## A table of formation energy, elastic constant C12, elastic constant C11 and elastic constant C44 for crystals of four elements

We begin with a table of 15 crystals of four elements. It shows the formation energy, elastic constant C12, elastic constant C11 and elastic constant C44 of each crystal, calculated in MACE 0.3.16 with MACE-MPA-0.

```
crystal       structure  formation energy (eV/atom)  C12 (GPa)  C11 (GPa)  C44 (GPa)
Mn3Ga2Fe3C2       P-4m2                      -0.101         72      310.5       73.2
Sc2AlGa3P6         P31m                      -0.586         46      103.2       22.7
Cs4GePb3Br12      Im-3m                      -1.405          9       44.1        5.5
NbCrSiC             R3m                      -0.280        117      242.4       80.4
TiNi3Ru3Mo         P4mm                      -0.176        164      303.2      130.7
Lu2GaInO6         P-3m1                      -2.594        218      217.0       52.3
InCuAgPd          F-43m                      -0.171        107      102.8       54.4
Sr2ScRuO6         Fm-3m                      -2.613         85      277.9       64.7
Al3Ga2InP6         P31m                      -0.482         65      143.6       36.1
Co6PdPtSi8           R3                      -0.516        166      340.2       79.3
Sc2AlGaS6            R3                      -1.277         69      128.2       30.4
CoAuPtSn          F-43m                       0.064        149      108.7       21.4
InNi2AgSb          P3m1                      -0.105         80      146.7       40.1
MnNiPtGe          F-43m                      -0.247        170      129.1       27.8
AlInSbN             R3m                      -0.067         45       80.3       28.4
```

For the crystals listed, elastic constant C11 and formation energy appear to be unrelated. If we separate the 3 crystals that contain scandium from the rest, we find an average formation energy of -1.492 eV/atom for this group and -0.507 eV/atom for the remaining crystals. Among these crystals, the formation energy is highest for CoAuPtSn and lowest for Sr2ScRuO6, with values of 0.064 eV/atom and -2.613 eV/atom respectively.